**Computed maximum gap near the Fermi level and distance to the site's neighbours for point defects in crystals that contain silicon**

Here we look at 20 point defects in crystals that contain silicon. For each one, the maximum gap near the Fermi level and distance to the site's neighbours were computed with r2SCAN, using the unnamed code, and the results are collected in the table.

| crystal | crystal structure | defect | max. gap near the Fermi level (eV) | mean distance to neighbours (Å) |
|---|---|---|---|---|
| Mg2SiO4 | P-3m1 | B-doped, cell of 42 atoms | 5.11 | 1.49 |
| Ba3SiO5 | I4/mcm | Ti-doped, cell of 36 atoms | 3.67 | 1.80 |
| MgSiO3 | C2/c | Sb-doped, cell of 60 atoms | 2.64 | 1.97 |
| SrSiO3 | C2/c | In-doped, cell of 30 atoms | 4.15 | 2.02 |
| ZrSiO4 | I4_1/amd | Bi-doped, cell of 48 atoms | 2.62 | 2.03 |
| SiN2 | Pa-3 | Se-doped, cell of 48 atoms | 2.51 | 2.07 |
| SiO2 | I-42d | 12.5% Bi | 4.00 | 2.08 |
| HfSiN2O | P2_1 | In-doped, cell of 30 atoms | 3.07 | 2.09 |
| SiGeSn2O8 | Cmm2 | In-doped, cell of 48 atoms | 2.38 | 2.11 |
| SiC | R3m | 12.5% O | 0.64 | 2.14 |
| SiGe5N8 | Pm | Ce-doped, cell of 28 atoms | 1.66 | 2.14 |
| Si7SnC8 | F-43m | 3.12% As | 1.44 | 2.25 |
| Ag2HgSiSe2S2 | C2 | Br-doped, cell of 32 atoms | 0.39 | 2.31 |
| AlSiP3 | Pnma | As-doped, cell of 40 atoms | 0.47 | 2.35 |
| Zn2Si2As3P | C2 | S-doped, cell of 32 atoms | 1.16 | 2.41 |
| Mg2Zn2SiGeS8 | C2/m | Ga-doped, cell of 56 atoms | 0.44 | 2.49 |
| SiSn | zinc blende | As-doped, cell of 32 atoms | 0.26 | 2.50 |
| SiGe3 | P-4m2 | In-doped, cell of 64 atoms | 0.43 | 2.57 |
| Ca3SiO | Imma | 8.33% S | 0.45 | 2.58 |
| Sr3SiO | Imma | Sb-doped, cell of 40 atoms | 0.37 | 3.64 |

The largest distance to the site's neighbours belongs to Sb-doped Sr3SiO (3.64 Å), the smallest to B-doped Mg2SiO4 (1.49 Å). A crystal with a larger maximum gap near the Fermi level will, more often than not, have a smaller distance to the site's neighbours. Not every pair follows this rule. SiO2 with 12.5% Bi has a larger maximum gap near the Fermi level than Sb-doped MgSiO3 (4.00 eV against 2.64 eV), yet its distance to the site's neighbours is larger: 2.08 Å against 1.97 Å.